## Crystals that contain nitrogen: band gaps

For 18 crystals that contain nitrogen, the band gaps were calculated with HSE06+D3(BJ) using VASP, and the results are collected in the following table. All structures had first been relaxed using r2SCAN+D3(BJ), and these calculations start from the relaxed geometries. The mean atomic mass is derived from the composition given by the formula, not from any calculation.

| crystal | mean atomic mass (u) | band gap (eV) |
|---|---|---|
| B2PN (Cm) | 17 | 0.0 |
| VS6N2 (R3) | 30 | 0.0 |
| H6C12S4N2Cl2O (P-1) | 15 | 0.0 |
| H3C4N (P-1) | 8 | 0.5 |
| Na2La2NCl5 (I4/mmm) | 52 | 0.5 |
| H6C14SN2OF2 (P-1) | 11 | 0.7 |
| H9C14NO (P2_1/c) | 8 | 1.1 |
| H10C14SNO (P2_1/c) | 9 | 1.8 |
| InBAsN (Amm2) | 54 | 1.9 |
| H2C5S2BrN2 (P2_1/c) | 20 | 2.0 |
| AlBAsN (Amm2) | 32 | 2.2 |
| GaBAsN (Amm2) | 42 | 2.4 |
| SiCN2 (Pmn2_1) | 17 | 2.8 |
| InH2N (P3m1) | 33 | 3.1 |
| SeC2S2N2 (Pnma) | 28 | 3.2 |
| H2C4SN (P2_1/c) | 12 | 3.8 |
| GaH2N (P3m1) | 21 | 4.9 |
| AlH2N (P3m1) | 11 | 5.9 |

A clear trend appears in the series AlH2N 5.9 eV, GaH2N 4.9 eV, InH2N 3.1 eV. Here a single element moves down its group, and the band gap becomes smaller each time. Sorting the crystals by band gap reveals no consistent pattern in their mean atomic mass.